The volume per atom, maximum zone-centre phonon frequency without LO shift and density of 13 crystals of three elements were obtained from PET-OMat-S calculations performed with UPET 0.3.1 and are collected in the table.

```
crystal,structure,volume per atom (Å³),"max. phonon at Γ, no LO shift (cm⁻¹)",density (g/cm³)
Zr3Ag4Ge2,P-62m,18.9,211.72,8.32
Sc5GaN6,P-62m,13.3,626.48,3.95
LuNbMo4,F-43m,18.2,327.71,9.94
Li2AuSn,F-43m,17.4,325.39,7.84
TaCo2Ir,P4/mmm,13.1,235.17,15.52
RbGa6Au4,P-6m2,20.4,157.96,9.55
Al3GaPd2,Fmm2,16.6,305.21,6.07
V2In3As3,R32,20.3,212.57,6.87
MgGeN2,R3m,12.3,784.10,4.21
SiGe4Pb3,P3m1,30.4,276.56,6.42
CdNiBi8,C222,30.1,136.34,10.16
Ga3SbP4,I-42m,23.4,349.04,4.04
ZrMoP2,Imm2,16.4,370.29,6.30
```

Crystals with a higher maximum zone-centre phonon frequency without LO shift tend to have a lower density. Not every pair fits. For LuNbMo4 the maximum zone-centre phonon frequency without LO shift is 327.71 cm⁻¹ and the density is 9.94 g/cm³. For V2In3As3 they are 212.57 cm⁻¹ and 6.87 g/cm³. The density of LuNbMo4 is higher, although its maximum zone-centre phonon frequency without LO shift is higher. The highest maximum zone-centre phonon frequency without LO shift in the table is found for MgGeN2 (784.10 cm⁻¹), and the lowest for CdNiBi8 (136.34 cm⁻¹).